### Results for films that contain nitrogen: density of states near the Fermi level and work function

Below are density of states near the Fermi level and work function of 7 films that contain nitrogen, all computed with vdW-DF using SIESTA 5.4.2. Prior to these runs, each structure was relaxed with PBE.

| crystal | crystal structure | film | DOS within 0.2 eV of the Fermi level (states/eV per atom) | work function (eV) |
|---|---|---|---|---|
| NbN(11-20) | WC type | 7.4 Å | 0.57 | 3.73 |
| TaWN2(100) | Imm2 | 7.3 Å | 0.49 | 4.32 |
| Ti2CN(11-20) | R-3m | 4.5 Å | 0.44 | 3.59 |
| ZrN(001) | rock salt | 9.2 Å | 0.43 | 2.00 |
| TaMoN2(10-10) | P-3m1 | 10.0 Å | 0.41 | 4.05 |
| ZrHfCN(11-20) | R3m | 4.9 Å | 0.41 | 3.05 |
| Al5As2N3(100) | I-4m2 | 5.3 Å | 0.10 | 4.09 |

The highest density of states near the Fermi level belongs to NbN(11-20) (0.57 states/eV per atom), the lowest to Al5As2N3(100) (0.10 states/eV per atom). No clear link between the work function and the density of states near the Fermi level appears here.